Calculated density and minimum optical phonon frequency of crystals that contain chlorine

For 14 crystals that contain chlorine, density and minimum optical phonon frequency were calculated with PET-MAD-S 1.6+D3(BJ) using UPET. The results are given below.

\begin{tabular}{lrr}
\hline
crystal & density (g/cm³) & min. optical phonon at Γ (cm⁻¹) \\
\hline
BiTeCl (P6\_3mc) & 6.28 & 20.25 \\
CdHgPCl (R3m) & 5.76 & 33.22 \\
LaTeCl (P6\_3mc) & 5.01 & 43.30 \\
CdHgCl4 (C2/m) & 4.99 & 34.32 \\
HfTiN2Cl2 (P2\_1/m) & 4.99 & 77.43 \\
AgBiCl4 (C2/m) & 4.66 & 28.55 \\
TiAsCl (P3m1) & 4.25 & 166.06 \\
Rb2CdCl2F2 (P4/mmm) & 3.48 & 52.23 \\
Cs2Ca2Br3Cl3 (Pmm2) & 3.41 & -39.78 \\
K2SnPbICl5 (Pmmm) & 3.20 & -112.71 \\
Ca2CdSnCl8 (P4mm) & 3.03 & -101.94 \\
MgZnCl4 (C2/m) & 2.97 & 92.57 \\
LiCl (wurtzite) & 1.76 & 67.74 \\
H5C9SClO (P-1) & 1.72 & 51.45 \\
\hline
\end{tabular}

The highest density in the table belongs to BiTeCl (6.28 g/cm³), the lowest to H5C9SClO (1.72 g/cm³). Density and minimum optical phonon frequency show no consistent connection in these data. Table note: a negative phonon frequency is an imaginary frequency. Its presence means the structure is not stable in this form.